### Calculated band gap and elastic constant C33 of crystals that contain oxygen

Each row of the table is one of 8 crystals that contain oxygen, with its band gap and elastic constant C33 as obtained from PBE calculations in VASP 6.6.1.

| crystal | structure | band gap (eV) | C33 (GPa) |
|---|---|---|---|
| BaTiAl2O6 | R-3 | 3.2 | 191.21 |
| NaAgO | P4/mmm | 0.0 | 272.45 |
| Ba2GaSbO6 | P4/mmm | 0.0 | 180.81 |
| ScAlO3 | R-3 | 4.4 | 317.66 |
| HfNiO3 | R-3 | 1.3 | 221.53 |
| HgWTeO6 | P-42_1m | 2.3 | 39.80 |
| AlGaCu2O4 | P-3m1 | 1.2 | 486.11 |
| Ba2TaGaO6 | P4/mmm | 1.2 | 185.30 |

Knowing the elastic constant C33 of a crystal in this set says little about its band gap. Among the crystals, 3 contain aluminium. Their mean band gap is 2.9 eV, compared with 1.0 eV for the remaining ones.